Calculations with r2SCAN in VASP give the band gap, density and volume per atom of 10 crystals that contain tellurium, collected in the table below.

| crystal | structure | band gap (eV) | density (g/cm³) | volume per atom (Å³) |
|---|---|---|---|---|
| Hg3Te2S | P3m1 | 0.00 | 7.61 | 32.3 |
| Mg2Ge2Te3Se3 | Cm | 0.00 | 4.88 | 27.7 |
| PtTe | P4_2/mmc | 0.00 | 10.10 | 26.5 |
| NiTe2 | Pa-3 | 0.00 | 7.96 | 21.8 |
| CdHgTeS | R3m | 0.00 | 6.46 | 30.4 |
| MgHgTe2 | Imma | 0.00 | 7.10 | 28.1 |
| ZnSn3Te4 | P4/mmm | 0.00 | 6.42 | 30.1 |
| ZnAlInTe2S2 | C2 | 1.39 | 4.50 | 27.7 |
| WTeO6 | Cmmm | 1.70 | 5.79 | 14.6 |
| MgTe | wurtzite | 3.16 | 3.74 | 33.7 |

Where the density is higher, the band gap is mostly smaller. WTeO6 and Mg2Ge2Te3Se3 go against this tendency. WTeO6 has the higher density (5.79 g/cm³ against 4.88 g/cm³), yet its band gap is larger than that of Mg2Ge2Te3Se3: 1.70 eV compared with 0.00 eV.

For density, the 3 crystals that contain magnesium average 5.24 g/cm³, against 6.98 g/cm³ for the others. Looking at density alone, PtTe leads with 10.10 g/cm³, and MgTe trails with 3.74 g/cm³.

Some of these crystals exist only on paper, and calculations of this kind cannot show which of them can be made.